We calculated the volume per atom, formation energy and Young's modulus of 12 crystals that contain antimony with PBE+D3(BJ), using CP2K, and collect the results in the table below.

| crystal | volume per atom (Å³) | formation energy (eV/atom) | Young's modulus (GPa) |
|---|---|---|---|
| In4SbP3 (I-42m) | 27.922 | −0.1393 | 70.76 |
| In4SbP3 (P-43m) | 27.966 | −0.1004 | 68.84 |
| Al2GaInSb2As2 (Fmm2) | 27.330 | −0.1850 | 78.59 |
| BiSb (NiAs type) | 32.203 | 0.0828 | 50.66 |
| BiSbTe2Se (P2/m) | 31.160 | −0.2398 | 60.35 |
| GaInSbP (Pmm2) | 27.281 | −0.1222 | 75.12 |
| BiSbBr6 (C2) | 34.977 | −0.9204 | 15.20 |
| SbBr3 (C2/m) | 34.188 | −0.8585 | 16.00 |
| AlInSbP (P3m1) | 27.438 | −0.1908 | 74.79 |
| Al3Ga3Sb3As2P (P31m) | 25.385 | −0.2256 | 90.22 |
| AlGaSbAs (Pmm2) | 26.003 | −0.2091 | 86.44 |
| Al4BiSb3 (Pmm2) | 29.858 | −0.0425 | 73.30 |

For the majority of entries, a crystal whose volume per atom is larger than that of another has a lower Young's modulus. This trend is not without exceptions. Al2GaInSb2As2 has a larger volume per atom than GaInSbP (27.330 Å³ against 27.281 Å³), yet its Young's modulus is higher (78.59 GPa against 75.12 GPa). The 5 crystals that contain aluminium have a mean Young's modulus of 80.67 GPa, compared with 50.99 GPa for the remaining crystals. Whether all of these crystals can actually be made is not something these calculations can show, and some are known only on paper.